**Calculated minimum direct gap, electron affinity and mean nearest-neighbour distance of films that contain phosphorus**

The table below holds the minimum direct gap, electron affinity and mean nearest-neighbour distance for 11 films that contain phosphorus. All values are computed with LDA in GPAW.

<table>
<tr><th>crystal</th><th>crystal structure</th><th>film</th><th>minimum direct gap (eV)</th><th>electron affinity (eV)</th><th>mean nearest-neighbour distance (Å)</th></tr>
<tr><td>In3As2P(010)</td><td>Imm2</td><td>19.0 Å</td><td>0.5</td><td>4.6</td><td>2.5459</td></tr>
<tr><td>B5As2P3(110)</td><td>–</td><td>8 Å, As at the surface</td><td>1.3</td><td>5.1</td><td>1.9190</td></tr>
<tr><td>In3SbAsP(100)</td><td>Imm2</td><td>8.6 Å</td><td>0.6</td><td>4.3</td><td>2.5834</td></tr>
<tr><td>Al2In2As3P(010)</td><td>Cm</td><td>4.1 Å</td><td>1.9</td><td>3.9</td><td>2.3959</td></tr>
<tr><td>InP(10-10)</td><td>wurtzite</td><td>3.6 Å</td><td>1.7</td><td>3.7</td><td>2.4568</td></tr>
<tr><td>Ba2PCl(11-20)</td><td>R-3m</td><td>9.1 Å</td><td>1.0</td><td>2.2</td><td>3.0154</td></tr>
<tr><td>BP(110)</td><td>–</td><td>8 Å, P at the surface</td><td>1.0</td><td>5.4</td><td>1.9068</td></tr>
<tr><td>AlP(11-20)</td><td>wurtzite</td><td>9.6 Å</td><td>1.8</td><td>4.1</td><td>2.3215</td></tr>
<tr><td>Ga2AsP(11-20)</td><td>P3m1</td><td>7.8 Å</td><td>1.7</td><td>4.1</td><td>2.3462</td></tr>
<tr><td>ZnCdPF(11-20)</td><td>P-6m2</td><td>6.1 Å</td><td>1.4</td><td>4.7</td><td>2.2524</td></tr>
<tr><td>Al3As2P(100)</td><td>I-4m2</td><td>7.9 Å</td><td>1.5</td><td>4.5</td><td>2.3740</td></tr>
</table>

Crystals with a larger mean nearest-neighbour distance mostly have a smaller electron affinity. In3As2P(010) has a larger mean nearest-neighbour distance than AlP(11-20) (2.5459 Å against 2.3215 Å), yet its electron affinity is larger (4.6 eV against 4.1 eV). I see the same kind of exception for In3SbAsP(100) and Al2In2As3P(010). With 2.5834 Å, In3SbAsP(100) has a larger mean nearest-neighbour distance than Al2In2As3P(010) with 2.3959 Å, but its electron affinity of 4.3 eV is larger than the 3.9 eV of Al2In2As3P(010). I find the largest electron affinity for BP(110) (5.4 eV) and the smallest electron affinity for Ba2PCl(11-20) (2.2 eV).